Computed maximum atomic spin moment and distance to the site's neighbours for point defects in crystals that contain chlorine

The maximum atomic spin moment and distance to the site's neighbours of 10 point defects in crystals that contain chlorine were computed with PBEsol. GPAW 26.7.0 was used for all runs, and the table shows the results.

```
crystal     crystal structure                             defect  max. spin moment of an atom (μB)  mean distance to neighbours (Å)
InCl3                       –  Zn-doped, sheet, cell of 32 atoms                             0.060                            2.419
AlGaCl6                     –  Hg-doped, sheet, cell of 32 atoms                             0.115                            2.585
PbCl2                    Pnma                           12.5% Sb                             0.312                            3.091
CaCl2                    Pnnm         Bi-doped, cell of 24 atoms                             0.324                            2.909
BaCl2                    Pnma                           12.5% Te                             0.347                            3.670
SrClF                  P4/nmm                              25% O                             0.424                            2.471
Rb2ZnNiCl6              P-3m1         Ba-doped, cell of 30 atoms                             1.294                            3.411
VClO                        –                    12.5% Se, sheet                             1.799                            2.335
Fe2AsCl                     –                      25% Te, sheet                             2.227                            2.505
CoCl2                       –                    8.33% Li, sheet                             2.489                            2.468
```

The distance to the site's neighbours does not follow the maximum atomic spin moment in any clear way here. BaCl2 with 12.5% Te has the largest distance to the site's neighbours in the table, 3.670 Å. VClO with 12.5% Se has the smallest, 2.335 Å.